Crystals that contain gallium: Young's modulus, effective hole mass and Debye temperature

Calculated Young's modulus, effective hole mass and Debye temperature for 11 crystals that contain gallium are given in the table. The calculations used r2SCAN as implemented in the unnamed plane-wave code.

```
crystal             Young's modulus (GPa)  hole mass (mₑ)  elastic Debye temperature (K)
ScAl2GaN4 (P4/mmm)                 434.22           0.361                          941.5
GaAlN2 (P3m1)                      306.33           0.637                          757.0
Ga3AlN4 (Pm)                       296.60           0.634                          690.0
Ga2MoO6 (P4_2/mnm)                 269.17           1.709                          639.1
Ga3InN4 (P3m1)                     232.92           0.473                          541.9
ScGaSi2O7 (C2)                     203.61           2.160                          668.1
AlGaBAs3 (P3m1)                    136.39           0.172                          421.0
Ga2AsP (P-4m2)                     129.44           0.178                          395.1
ZnGa2SiAs4 (I-42m)                 118.91           0.185                          364.9
Ga5InAs6 (P3m1)                    105.75           0.144                          324.7
MnGaInTe4 (I-4)                     40.14           0.263                          177.4
```

Crystals with a larger effective hole mass tend to have a higher Debye temperature as well, although the trend is not strict. Compare Ga2MoO6 with ScAl2GaN4. The effective hole mass is 1.709 mₑ for Ga2MoO6 and 0.361 mₑ for ScAl2GaN4, so it is larger for Ga2MoO6, yet the Debye temperature of Ga2MoO6, 639.1 K, is lower than the 941.5 K of ScAl2GaN4. The same departure from the tendency appears for MnGaInTe4 and AlGaBAs3. Although MnGaInTe4 has the larger effective hole mass of the two (0.263 mₑ versus 0.172 mₑ), its Debye temperature is lower: 177.4 K against 421.0 K. Of the crystals listed, 4 contain arsenic. Their mean effective hole mass is 0.170 mₑ, while the others have a mean of 0.891 mₑ.